Listed below are 10 crystals of two elements together with their shear modulus and product of resistivity and mean free path. These quantities were computed with r2SCAN, and the calculations were run in the unnamed plane-wave code.

```
crystal,structure,shear modulus (GPa),resistivity × mean free path (×10⁻¹⁶ Ω m²)
SnSb,rock salt,31.17,9.902
YSb,rock salt,40.48,77.382
NiW3,Cu3Au type,82.43,6.912
IrW,Pmma,198.30,7.387
MoP2,C2/m,126.03,31.205
Ta2Co,I4/mcm,81.75,12.287
NbRh3,Cu3Au type,157.90,9.608
AuSn3,Cu3Au type,4.18,9.810
Ta2Nb,CdI2 type,58.99,5.749
LaIn3,Cu3Au type,30.72,11.896
```

The values given here reveal no systematic dependence of the shear modulus on the product of resistivity and mean free path.